Films that contain titanium: work function and density of states near the Fermi level

Listed below are 14 films that contain titanium together with their work function and density of states near the Fermi level. The values come from r2SCAN calculations performed in VASP. Before these calculations, all structures were relaxed with LDA.

| crystal | crystal structure | film | work function (eV) | DOS within 0.2 eV of the Fermi level (states/eV per atom) |
|---|---|---|---|---|
| TiTaW2(010) | Cmm2 | 6.8 Å | 4.86 | 1.169 |
| Ti2Ag(001) | I4/mmm | 17.8 Å | 3.93 | 1.150 |
| TiMo(010) | Cmmm | 18.4 Å | 4.78 | 1.046 |
| Ti3AlCu2(010) | Pmmn | 8.3 Å | 4.07 | 0.896 |
| HfTiN2(010) | C2/m | 7.7 Å | 3.34 | 0.496 |
| HfTi5N6(100) | C2/m | 4.5 Å | 3.13 | 0.443 |
| Ti3O5(001) | Cmcm | 9.7 Å | 2.98 | 0.441 |
| TiN(110) | rock salt | 10.3 Å | 3.00 | 0.427 |
| TiSi2(001) | Cmcm | 7.1 Å | 4.51 | 0.412 |
| TiTaAl4(100) | P2/m | 18.1 Å | 4.16 | 0.391 |
| TiO(010) | C2/m | 6.1 Å | 2.72 | 0.355 |
| Ti2CN(11-20) | R-3m | 7.5 Å | 3.51 | 0.341 |
| ZrTiSi4(010) | Pmmn | 7.2 Å | 4.45 | 0.323 |
| TiWO4(100) | I-4m2 | 5.8 Å | 4.06 | 0.296 |

The densities of states near the Fermi level and work functions listed here do not follow each other in any evident way. The 4 crystals that contain nitrogen have a mean work function of 3.25 eV, compared with 4.05 eV for the others.